Calculated mean nearest-neighbour distance and minimum direct gap for films with (010) faces

This table gathers calculated mean nearest-neighbour distance and minimum direct gap for 6 films with (010) faces. The calculations were done in VASP with PBE.

```json
[
  {"crystal": "ZrTiO4(010)", "crystal structure": "P2_12_12", "film": "5.1 Å", "mean nearest-neighbour distance (Å)": 1.88, "minimum direct gap (eV)": 2.895},
  {"crystal": "LaLuO3(010)", "crystal structure": "P2_1/m", "film": "5.6 Å", "mean nearest-neighbour distance (Å)": 2.18, "minimum direct gap (eV)": 2.586},
  {"crystal": "MgZn3O4(010)", "crystal structure": "Cm", "film": "4.9 Å", "mean nearest-neighbour distance (Å)": 1.92, "minimum direct gap (eV)": 1.858},
  {"crystal": "Mg3ZnO4(010)", "crystal structure": "C2/m", "film": "7.6 Å", "mean nearest-neighbour distance (Å)": 2.05, "minimum direct gap (eV)": 1.289},
  {"crystal": "GaIn2AsP2(010)", "crystal structure": "Imm2", "film": "8.3 Å", "mean nearest-neighbour distance (Å)": 2.50, "minimum direct gap (eV)": 0.948},
  {"crystal": "AlGa5P6(010)", "crystal structure": "Cm", "film": "5.8 Å", "mean nearest-neighbour distance (Å)": 2.36, "minimum direct gap (eV)": 0.618}
]
```

The mean nearest-neighbour distance and the minimum direct gap mostly move in opposite directions here. LaLuO3(010) and MgZn3O4(010) go against this. Although LaLuO3(010) has the larger mean nearest-neighbour distance of the two, 2.18 Å against 1.92 Å, its minimum direct gap is larger, 2.586 eV against 1.858 eV.